The following data cover 8 crystals of three elements. For each crystal they give the bulk modulus and elastic constant C33, calculated with PET-OMat-S+D3(BJ) in UPET 0.3.1.

```
crystal   structure  bulk modulus (GPa)  C33 (GPa)
ZrSiC2       P6_3mc               159.4      339.9
HfTiS4         P3m1                41.1       47.4
Mg2PI           R3m                28.4       36.5
ScAlCl6          R3                18.5       22.7
BiSb3Se6        R3m                40.8       51.3
Zn3Te2Se       P3m1                52.1       96.6
Ca3Se2S       P-6m2                54.6      117.5
WMoO4         P-6m2               134.7      111.5
```

The data show a tendency for the bulk modulus and the elastic constant C33 to move together. A crystal with a higher bulk modulus mostly has a higher elastic constant C33. One exception concerns HfTiS4 and BiSb3Se6. Of the two, HfTiS4 has the higher bulk modulus, at 41.1 GPa compared with 40.8 GPa. Its elastic constant C33 of 47.4 GPa is nevertheless lower than the 51.3 GPa found for BiSb3Se6.